### Density of states near the Fermi level and Fermi velocity across crystals that contain gold

For 10 crystals that contain gold, the density of states near the Fermi level and Fermi velocity given here were computed with AM05, using VASP.

| crystal | DOS within 0.2 eV of the Fermi level (states/eV per atom) | mean Fermi velocity (×10⁵ m/s) |
|---|---|---|
| AuPt3 (I4/mmm) | 1.398 | 3.208 |
| NiAu (R-3m) | 1.300 | 2.876 |
| Au3Pd (Cu3Au type) | 0.349 | 9.123 |
| In2Au (CdI2 type) | 0.348 | 11.207 |
| AlAu (R-3m) | 0.342 | 10.267 |
| InAu2 (I4/mmm) | 0.325 | 11.229 |
| Cu3Au (P-6m2) | 0.316 | 10.294 |
| Au3Sb (Pmm2) | 0.303 | 8.492 |
| CuAu2 (P-3m1) | 0.284 | 11.433 |
| Ag3Au (I4/mmm) | 0.266 | 12.925 |

There is a broad tendency for the density of states near the Fermi level to move opposite to the Fermi velocity, so that a higher Fermi velocity mostly comes with a lower density of states near the Fermi level. Among the crystals that break the pattern are In2Au and Au3Sb, where a higher Fermi velocity for In2Au (11.207 ×10⁵ m/s against 8.492 ×10⁵ m/s) goes with a higher density of states near the Fermi level (0.348 states/eV per atom against 0.303 states/eV per atom). At 12.925 ×10⁵ m/s, the Fermi velocity of Ag3Au is the highest listed, whereas that of NiAu, at 2.876 ×10⁵ m/s, is the lowest.